The mean nearest-neighbour distance, density and formation energy of 14 crystals that contain iridium follow, all computed in Quantum ESPRESSO 7.5 with PBE.

| crystal | structure | mean nearest-neighbour distance (Å) | density (g/cm³) | formation energy (eV/atom) |
|---|---|---|---|---|
| Ni3IrSi8 | P4/mmm | 2.3679 | 5.9 | −0.39 |
| In6IrSn2O8 | Fm-3m | 2.1824 | 7.4 | −1.21 |
| Ti6PdIr | P-6m2 | 2.7383 | 7.5 | −0.31 |
| La2AgIrSb2 | R3m | 2.8247 | 8.1 | −0.78 |
| LaIr2Si2 | I4/mmm | 2.5837 | 10.8 | −1.03 |
| In2Ir | Fddd | 2.7653 | 11.4 | −0.14 |
| Mn3Ir | P6_3/mmc | 2.4582 | 12.7 | −0.16 |
| PdIrGe | P4/nmm | 2.4434 | 12.8 | −0.25 |
| NiIrRu2 | P3m1 | 2.5991 | 14.1 | 0.02 |
| MgIr3N | Pm-3m | 2.2186 | 14.8 | 0.26 |
| PdIr | WC type | 2.7445 | 16.7 | 0.18 |
| RhIr | Pmm2 | 2.7027 | 17.2 | −0.02 |
| PdIr4Si | P-6m2 | 2.5506 | 17.3 | 0.09 |
| Pt2Ir | Immm | 2.7549 | 21.2 | 0.09 |

Across the table, formation energies and densities mostly rise together. Compare MgIr3N with PdIr4Si: the formation energy of MgIr3N is higher at 0.26 eV/atom (against 0.09 eV/atom), but its density of 14.8 g/cm³ is lower than the 17.3 g/cm³ of PdIr4Si. Ni3IrSi8 and LaIr2Si2 likewise go against the tendency. The formation energy of Ni3IrSi8 is higher (−0.39 eV/atom against −1.03 eV/atom), while its density is lower (5.9 g/cm³ against 10.8 g/cm³ for LaIr2Si2). The formation energy is highest for MgIr3N, at 0.26 eV/atom, and lowest for In6IrSn2O8, at −1.21 eV/atom.